With PBE in VASP, the electron affinity and minimum direct gap were calculated for 14 films with (11-20) faces, and the table collects the results.

```
crystal            crystal structure                    film  electron affinity (eV)  minimum direct gap (eV)
GaIn2SbAs2(11-20)               P3m1                   8.8 Å                     4.0                    0.769
In4BiSbP2(11-20)                   –  9 Å, Bi at the surface                     3.8                    0.798
AlGaInN3(11-20)                 P3m1                   9.9 Å                     4.4                    0.982
Ga2CS(11-20)                     R3m                   7.0 Å                     4.2                    1.117
Cd5Te4S(11-20)                   R3m                   6.9 Å                     3.9                    1.454
Al4C3(11-20)                    R-3m                   6.7 Å                     3.3                    1.659
Al3B3AsN5(11-20)                   –  9 Å, As at the surface                     3.6                    1.722
AlB3N4(11-20)                   P3m1                   4.1 Å                     3.5                    1.768
AlGaO3(11-20)                    R3c                   4.9 Å                     4.9                    1.909
RbLuSe2(11-20)                  R-3m                   4.2 Å                     2.5                    2.506
SiGe(11-20)                 wurtzite         5.9 Å, H-capped                     2.9                    2.541
Ge(11-20)                   P6_3/mmc         4.1 Å, H-capped                     2.7                    2.981
MgSiO3(11-20)                    R-3                   7.2 Å                     3.3                    3.350
KYF4(11-20)                     R-3m                  10.1 Å                     1.2                    6.342
```

The minimum direct gap of KYF4(11-20), 6.342 eV, is the largest in the table, and that of GaIn2SbAs2(11-20), 0.769 eV, is the smallest. A larger electron affinity mostly goes with a smaller minimum direct gap.

A counterexample is AlGaO3(11-20), whose electron affinity of 4.9 eV is larger than the 3.8 eV of In4BiSbP2(11-20), while its minimum direct gap, 1.909 eV, is larger than the 0.798 eV found for In4BiSbP2(11-20). The mean minimum direct gap is 0.850 eV for the 3 crystals that contain indium and 2.486 eV for all others.